What follows is a table of 20 single layers. The ionisation energy, minimum direct gap and electron affinity given for each were calculated in VASP 6.6.1 with HSE06. Before these calculations were made, the structures were relaxed with r2SCAN, a different method.

| crystal | ionisation energy (eV) | minimum direct gap (eV) | electron affinity (eV) |
|---|---|---|---|
| Ti2W2MoS10 | 6.5 | 0.5 | 6.0 |
| HfTiSe4 | 5.8 | 0.7 | 5.1 |
| B2SbN | 5.0 | 0.9 | 4.1 |
| In2PbTe4 | 5.5 | 1.0 | 5.2 |
| GeSnSe4 | 6.3 | 1.1 | 5.4 |
| Pt2SnTe6 | 5.1 | 1.2 | 4.3 |
| PbSb2Te4 | 5.4 | 1.3 | 4.3 |
| Sc2Ge2S5 | 6.3 | 1.4 | 4.8 |
| Tl2O | 5.2 | 1.5 | 3.7 |
| HfSn2Se6 | 6.5 | 1.6 | 5.4 |
| MoTeSe | 5.4 | 1.7 | 3.7 |
| ZrHfSn2Se8 | 6.4 | 1.7 | 5.1 |
| GeSnS4 | 7.2 | 2.1 | 5.3 |
| Sc2Pb2S5 | 6.6 | 2.1 | 5.4 |
| PtS2 | 7.0 | 2.9 | 4.4 |
| GaSe | 6.3 | 3.0 | 3.4 |
| PtO2 | 8.3 | 3.9 | 5.0 |
| Zn3CdBr8 | 7.9 | 4.8 | 3.1 |
| SnO2 | 9.6 | 5.0 | 5.2 |
| BN | 6.6 | 6.1 | 1.0 |

The minimum direct gap spans a range from 0.5 eV for Ti2W2MoS10 up to 6.1 eV for BN. Crystals with a higher ionisation energy tend to have a larger minimum direct gap as well, though the rule is not without exceptions. Compare Ti2W2MoS10 with Tl2O. The ionisation energy is 6.5 eV for Ti2W2MoS10 and 5.2 eV for Tl2O, so that of Ti2W2MoS10 is higher. Even so, the minimum direct gap of Ti2W2MoS10, 0.5 eV, is smaller than that of Tl2O, 1.5 eV.